**Elastic constant C33 and Debye temperature for a set of crystals that contain sulfur**

Calculated with PET-OMat-S in UPET 0.3.1, the elastic constant C33 and Debye temperature of 12 crystals that contain sulfur are collected in the table below.

```
crystal             C33 (GPa)  elastic Debye temperature (K)
AlTlSeS (P4/mmm)           50                         186.35
SnPbTeS (P4/mmm)          107                         193.35
Cd6TeSeS4 (P3m1)           79                         195.25
Sn4Te3S5 (R3m)             56                         196.92
CdSnTeS (P4/mmm)          125                         217.47
Cd4Te2SeS (P4/mmm)         99                         221.17
NaAg2PS4 (I-42m)           48                         243.98
LiInS2 (R3m)               45                         249.33
Zn4CdSe3S2 (I-4m2)         80                         269.84
ScAgS2 (P3m1)             108                         270.83
SrCaS2 (P4/mmm)           113                         375.69
Ca3SeS2 (P-3m1)            95                         395.43
```

Across these crystals, Debye temperature shows no clear dependence on elastic constant C33. For the 5 entries that contain tellurium, the mean Debye temperature comes to 204.83 K. For the rest it is 284.49 K. Debye temperature ranges from 186.35 K for AlTlSeS up to 395.43 K for Ca3SeS2.